This table collects calculated volume per atom and density for 6 crystals of space group R-3c, obtained with PBE as implemented in VASP. The mean atomic mass is not a result of the calculations but follows directly from the formula.

```
crystal	volume per atom (Å³)	density (g/cm³)	mean atomic mass (u)
Sr	55.61	2.6	87.6
Be2S3	14.11	2.7	22.8
Be3C2	7.10	2.4	10.2
Be3Br2	22.97	2.7	37.4
Bi3Br2	39.39	6.6	157.3
Ga3I2	44.07	3.5	92.6
```

On the whole, the volume per atom follows the mean atomic mass, with a higher mean atomic mass usually accompanied by a larger volume per atom. This does not hold for Bi3Br2 and Sr. The mean atomic mass of Bi3Br2 is higher (157.3 u against 87.6 u), while its volume per atom is smaller (39.39 Å³ against 55.61 Å³).